Calculated formation energy and density are given below for 11 crystals that contain niobium. All values were obtained with PBEsol using VASP 6.6.1.

| crystal | structure | formation energy (eV/atom) | density (g/cm³) |
|---|---|---|---|
| Sr3HfNb2O9 | Cmmm | -3.13 | 6.46 |
| HfNbO4 | P2_1/m | -3.08 | 8.53 |
| TiTaNb2O8 | Pm | -2.80 | 6.60 |
| ZrNbPb2O6 | P4/mmm | -2.30 | 8.42 |
| NbSnPb2O6 | I4/m | -1.76 | 8.74 |
| Nb8CN7 | C2/m | -1.28 | 8.46 |
| Zr2NbTe6 | C2/m | -0.73 | 7.07 |
| Nb5Pt3Si8 | Pm | -0.55 | 8.85 |
| NbCo4Ni3Si4 | Pm | -0.49 | 7.61 |
| TiNbAl2Ru | I4mm | -0.39 | 6.45 |
| Nb7Co6 | R-3m | -0.22 | 9.29 |

In this table there is no clear relation between the density and the formation energy. These calculations say nothing about whether every crystal listed can be made, and some of them exist only on paper.